For 12 crystals of space group Pmm2, we calculated the Young's modulus and maximum zone-centre phonon frequency without LO shift with MACE-MPA-0 in MACE 0.3.16, and the results are listed in the table.

```
crystal     Young's modulus (GPa)  max. phonon at Γ, no LO shift (cm⁻¹)
AlAg6Sb                      50.3                                188.22
Ge7Pb                        75.6                                259.08
Ti4TeO7                      70.7                                635.65
Zr3Hf4Mn                     85.9                                158.53
TaZn2SbAs4                   38.3                                221.17
Ca2TiSnO6                    94.4                                744.23
PtIrW2                      418.3                                152.12
CoNi2Cu                     221.0                                256.44
AgPd2Sn                      62.0                                169.28
MgCd2SnO4                    38.8                                523.91
Ni6Sn2BiSb                  121.5                                275.35
Hf2SN                       224.3                                352.62
```

The highest maximum zone-centre phonon frequency without LO shift in the table belongs to Ca2TiSnO6, at 744.23 cm⁻¹, and the lowest to PtIrW2, at 152.12 cm⁻¹. If you look for a link between maximum zone-centre phonon frequency without LO shift and Young's modulus in these data, you will not find a clear one. It helps to group the crystals. Those that contain oxygen, 3 in all, have a mean maximum zone-centre phonon frequency without LO shift of 634.60 cm⁻¹, while the others come to 225.87 cm⁻¹.